### Crystals of three elements: calculated maximum zone-centre phonon frequency without LO shift and band gap

We calculated the maximum zone-centre phonon frequency without LO shift and band gap for 19 crystals of three elements and collected the results in the table below. The method was PBE+D3(BJ), and the program was VASP 6.6.1.

| crystal | structure | max. phonon at Γ, no LO shift (cm⁻¹) | band gap (eV) |
|---|---|---|---|
| LiH2N | P4_2/ncm | 3316.64 | 3.522 |
| RbHO | P2_1/m | 3708.05 | 3.238 |
| BiClO | P4/nmm | 465.96 | 2.654 |
| Be3CS | P3m1 | 744.52 | 1.484 |
| HfI2F2 | Cmmm | 426.37 | 1.422 |
| MgGeO3 | P4mm | 746.63 | 1.320 |
| Sc2Zn2S5 | P-3m1 | 380.35 | 1.187 |
| WMoS4 | P-6m2 | 467.14 | 0.815 |
| ZrHf2S6 | R-3 | 329.75 | 0.778 |
| WMoSe4 | Pmma | 338.36 | 0.766 |
| WTeSe | R3m | 275.74 | 0.725 |
| Mg2PBr | R3m | 408.90 | 0.457 |
| InAlSb2 | R3m | 310.86 | 0.421 |
| GeSn2Se6 | P-31m | 255.68 | 0.161 |
| B2PN | Cm | 1058.04 | 0.000 |
| MgAlSi | P4/nmm | 379.20 | 0.000 |
| NbSnS4 | P-6m2 | 366.60 | 0.000 |
| Zn2SbI | P3m1 | 208.13 | 0.000 |
| SnPbSb2 | R3m | 193.73 | 0.000 |

As a rule, a larger band gap went along with a higher maximum zone-centre phonon frequency without LO shift in this table. The rule was a tendency, and it had exceptions. The trend breaks for ZrHf2S6 and B2PN. Although the band gap of ZrHf2S6 is larger (0.778 eV, compared with 0.000 eV for B2PN), the maximum zone-centre phonon frequency without LO shift of ZrHf2S6 is lower (329.75 cm⁻¹, compared with 1058.04 cm⁻¹). A second case that broke the pattern involved WTeSe and MgAlSi. For WTeSe we obtained a band gap of 0.725 eV and a maximum zone-centre phonon frequency without LO shift of 275.74 cm⁻¹, and for MgAlSi a band gap of 0.000 eV and a maximum zone-centre phonon frequency without LO shift of 379.20 cm⁻¹. So WTeSe had the larger band gap, but its maximum zone-centre phonon frequency without LO shift was lower. The 3 crystals that contain oxygen had a mean band gap of 2.404 eV. For the other crystals the mean was 0.734 eV. The band gaps we obtained with PBE+D3(BJ) are likely to be smaller than measured band gaps, since this is usually the case for PBE+D3(BJ).